**Crystals that contain carbon: volume per atom and density**

The table lists the volume per atom and density of 13 crystals that contain carbon. All values were calculated with PET-OMat-S in UPET 0.3.1.

| crystal | structure | volume per atom (Å³) | density (g/cm³) |
|---|---|---|---|
| TiNb3C2N2 | R3m | 10.971 | 7.163 |
| Pt4BC | I4/mmm | 13.106 | 16.960 |
| Ti4WC5 | R-3m | 10.242 | 7.059 |
| V4WCN4 | P3m1 | 9.119 | 8.297 |
| TiNbC2 | R-3m | 10.821 | 6.322 |
| Zr2W2C3 | R3m | 12.836 | 10.833 |
| Si6GeSn2C3 | Cm | 17.630 | 4.039 |
| TaSiSnC | Pmm2 | 17.104 | 8.246 |
| ZrHf2CN2 | Immm | 12.129 | 11.140 |
| Ti2VCN2 | I4/mmm | 9.483 | 5.449 |
| Zr3NbC4 | Pm-3m | 12.586 | 6.838 |
| TiNbAlC | P-3m1 | 14.427 | 5.173 |
| Mn3InC | Pm-3m | 12.028 | 8.052 |

No clear link between the density and the volume per atom appears in this table. The density of a crystal follows from two quantities. These are the mean atomic mass and the volume per atom. Their ratio, in u per Å³, times 1.6605 gives g/cm³.